**Density and mean nearest-neighbour distance for a set of crystals that contain oxygen**

For 9 crystals that contain oxygen, the density and mean nearest-neighbour distance given below were obtained from PET-OMat-S calculations carried out in UPET. The mean atomic mass listed in the table is obtained from the formula and does not depend on the calculations.

| crystal | structure | density (g/cm³) | mean atomic mass (u) | mean nearest-neighbour distance (Å) |
|---|---|---|---|---|
| LiBeBO3 | P-1 | 2.36 | 12.46 | 1.500 |
| Li3Al2GaO6 | C2/m | 3.88 | 20.04 | 1.982 |
| MgAs2O6 | C2/m | 3.80 | 30.02 | 1.747 |
| ZrTiO4 | Pc | 5.01 | 33.85 | 1.926 |
| TiTaO4 | I4_1md | 7.05 | 48.80 | 1.999 |
| NaAgO | I4/mmm | 4.56 | 48.95 | 2.176 |
| CdCuO2 | P3m1 | 6.15 | 51.99 | 2.054 |
| SrZr2PbO6 | P4/mmm | 6.52 | 57.33 | 2.259 |
| LaTa2AgO7 | I-4m2 | 7.20 | 65.52 | 2.054 |

Among these crystals, SrZr2PbO6 has the largest mean nearest-neighbour distance (2.259 Å) and LiBeBO3 the smallest mean nearest-neighbour distance (1.500 Å). Mean atomic mass and mean nearest-neighbour distance are positively correlated in this set: crystals whose mean atomic mass is higher mostly have a larger mean nearest-neighbour distance. The trend does not hold for LaTa2AgO7 and NaAgO. Although the mean atomic mass of LaTa2AgO7, 65.52 u, is higher than that of NaAgO, 48.95 u, the mean nearest-neighbour distance of LaTa2AgO7 (2.054 Å) is smaller than that of NaAgO (2.176 Å).